# Net spin moments per atom of crystals that contain cobalt

Listed: net spin moments per atom of 19 crystals that contain cobalt, computed with LDA in SIESTA. The crystal structures had been relaxed with a different method, PBEsol, before these calculations. No calculation was needed for the mean atomic mass, which follows directly from the formula.

```
crystal             mean atomic mass (u)  net moment per atom (μB)
Co3NiPtRu5 (P4mm)                   93.6                      0.21
Co3Ir (P-6m2)                       92.3                      0.00
MnFe3Co2Pt2 (Amm2)                  91.3                      1.84
CoHg3O4 (Pm)                        90.6                      0.00
Mn3CoIr2Ge6 (Cmmm)                  87.0                      0.41
MnCoPd2 (Pmmm)                      81.7                      0.00
TiNbCo8W2 (R3m)                     81.7                      0.01
CoRh (P2/m)                         80.9                      0.84
Co6Ir (Cmcm)                        78.0                      1.34
FeCo2Pd2 (C2/m)                     77.3                      1.36
Fe4Co5Pt (Cmmm)                     71.3                      1.92
Cd3CoO4 (Pm)                        57.5                      0.00
VCo2 (Immm)                         56.3                      0.32
MnAlCo2 (I4/mmm)                    49.9                      0.00
TiCo3N (Pm-3m)                      47.7                      0.37
MnCoSi (Pnma)                       47.3                      1.02
Co5N8 (F-43m)                       31.3                      0.03
Li6CoAs2 (P-62m)                    27.8                      0.09
SrLi9Co2 (P6/mmm)                   22.3                      0.21
```

The 3 crystals that contain iron have a mean net spin moment per atom of 1.71 μB, the others a mean of 0.30 μB. The net spin moment per atom and the mean atomic mass appear unrelated here. It is not shown by calculations of this kind that all these crystals can be made. Some have only been described on paper.